The surface energy and mean nearest-neighbour distance of 10 films that contain silicon were computed with PBEsol. VASP was used for all runs, and the table shows the results.

| crystal | crystal structure | film | surface energy (J/m²) | mean nearest-neighbour distance (Å) |
|---|---|---|---|---|
| CoRuSi2(110) | P4/mmm | 6.1 Å | 1.4 | 2.38 |
| ZrPtSi(110) | half-Heusler | 4.3 Å | 2.1 | 2.47 |
| HfPdSi(010) | Pnma | 5.8 Å | 2.5 | 2.52 |
| PtSi(010) | Pnma | 9.0 Å | 1.7 | 2.38 |
| TiSi2(001) | Cmcm | 3.6 Å | 2.0 | 2.44 |
| NiSi2(110) | fluorite | 9.5 Å | 1.4 | 2.30 |
| Ni2PtSi4(11-20) | R-3m | 7.3 Å | 1.8 | 2.29 |
| CoPdSi2(100) | P2_1 | 4.6 Å | 1.2 | 2.33 |
| IrSi(001) | P2_13 | 7.1 Å | 1.6 | 2.42 |
| W2MoSi6(001) | C222 | 19.8 Å | 2.3 | 2.51 |

As a tendency, the surface energy is higher in crystals whose mean nearest-neighbour distance is larger. CoRuSi2(110) and Ni2PtSi4(11-20) break the tendency. With 2.38 Å, CoRuSi2(110) has a larger mean nearest-neighbour distance than Ni2PtSi4(11-20), which has 2.29 Å. Yet the surface energy of CoRuSi2(110), 1.4 J/m², is lower than that of Ni2PtSi4(11-20), 1.8 J/m². The largest mean nearest-neighbour distance belongs to HfPdSi(010), at 2.52 Å. The smallest belongs to Ni2PtSi4(11-20), at 2.29 Å.